**Calculated transverse speed of sound and density of states near the Fermi level of crystals of space group P4/mmm that contain platinum**

The following values of the transverse speed of sound and density of states near the Fermi level refer to 16 crystals of space group P4/mmm that contain platinum and were obtained from PBEsol calculations performed with the unnamed code.

```
crystal      transverse speed of sound (km/s)  DOS within 0.2 eV of the Fermi level (states/eV per atom)
ZnPt                                      2.2                                                       0.22
NbPtRu2                                   3.5                                                       0.79
MgTaPt2                                   2.5                                                       0.38
AgPt                                      1.8                                                       0.68
FePdPt2                                   2.3                                                       1.12
MgTiPt2                                   2.5                                                       0.59
Pt2WMo                                    2.9                                                       0.85
Y2ZnPt                                    2.1                                                       0.61
Al2PtIr                                   2.6                                                       0.23
Ta2Al5Pt                                  2.6                                                       0.80
Al5Ni2PtRu2                               3.3                                                       0.46
Be2PtRu                                   3.1                                                       0.59
Al5Co4Pt                                  3.7                                                       0.35
Al2CuPt                                   2.3                                                       0.25
Mg2TaPt3                                  2.4                                                       0.41
Al2PtW                                    2.6                                                       0.48
```

Comparing the transverse speed of sound with the density of states near the Fermi level across the table reveals no evident trend. Of all entries, the transverse speed of sound is highest for Al5Co4Pt and lowest for AgPt, the values being 3.7 km/s and 1.8 km/s respectively. Of the crystals listed, 3 contain ruthenium. Their transverse speed of sound averages 3.3 km/s, while the remaining crystals average 2.5 km/s.